We compute the density of states near the Fermi level and Fermi velocity of 11 crystals of space group P-3m1 with PBE, using FLEUR, and collect the results in the table. The crystal structures stem from an earlier PBEsol relaxation.

| crystal | DOS within 0.2 eV of the Fermi level (states/eV per atom) | mean Fermi velocity (×10⁵ m/s) |
|---|---|---|
| HfMoN2 | 0.264 | 3.93 |
| ZrCrN2 | 0.338 | 3.25 |
| TiAl | 0.753 | 3.71 |
| MnCdTe2 | 0.406 | 3.79 |
| Nb2Mo | 0.847 | 5.59 |
| CuAu2 | 0.283 | 11.49 |
| HfTiN2 | 0.406 | 4.35 |
| MnHgTe2 | 0.493 | 3.69 |
| CrMoN2 | 0.650 | 4.53 |
| ZrWN2 | 0.292 | 3.95 |
| NbMoN2 | 0.385 | 6.15 |

Nb2Mo shows the highest density of states near the Fermi level in the table (0.847 states/eV per atom), while HfMoN2 shows the lowest (0.264 states/eV per atom). Sorting by the Fermi velocity leaves the density of states near the Fermi level without any clear pattern. A Fermi velocity of 3.71 ×10⁵ m/s for TiAl and 3.69 ×10⁵ m/s for MnHgTe2 puts the two close together, but the density of states near the Fermi level sets them apart: 0.753 states/eV per atom against 0.493 states/eV per atom.